Lattice thermal conductivity at 300 K and lattice parameter a for a set of crystals of space group I-4

Calculations with PET-OMAD-S+D3(BJ) in UPET gave the lattice thermal conductivity at 300 K and lattice parameter a of 6 crystals of space group I-4, which are listed in the table.

| crystal | lattice thermal conductivity at 300 K (W/(m K)) | a (Å) |
|---|---|---|
| BPO4 | 49 | 4.332 |
| Zn2SiGeP4 | 35 | 5.340 |
| ZnAl2Se4 | 7 | 5.426 |
| Zn2SiGeAs4 | 18 | 5.568 |
| HgAl2Se4 | 2 | 5.620 |
| Zn2SiGeSb4 | 14 | 5.988 |

The highest lattice thermal conductivity at 300 K in the table belonged to BPO4 (49 W/(m K)), the lowest to HgAl2Se4 (2 W/(m K)). In most pairs of crystals, the one with the higher lattice thermal conductivity at 300 K had the smaller lattice parameter a.

Zn2SiGeAs4 and ZnAl2Se4 did not fit this. The lattice thermal conductivity at 300 K of Zn2SiGeAs4 was higher (18 W/(m K) against 7 W/(m K)), but its lattice parameter a, 5.568 Å, was larger than the 5.426 Å of ZnAl2Se4. The series Zn2SiGeP4 35 W/(m K), Zn2SiGeAs4 18 W/(m K), Zn2SiGeSb4 14 W/(m K) differed in only one element, taken from successive rows of one group, and its lattice thermal conductivity at 300 K decreased step by step.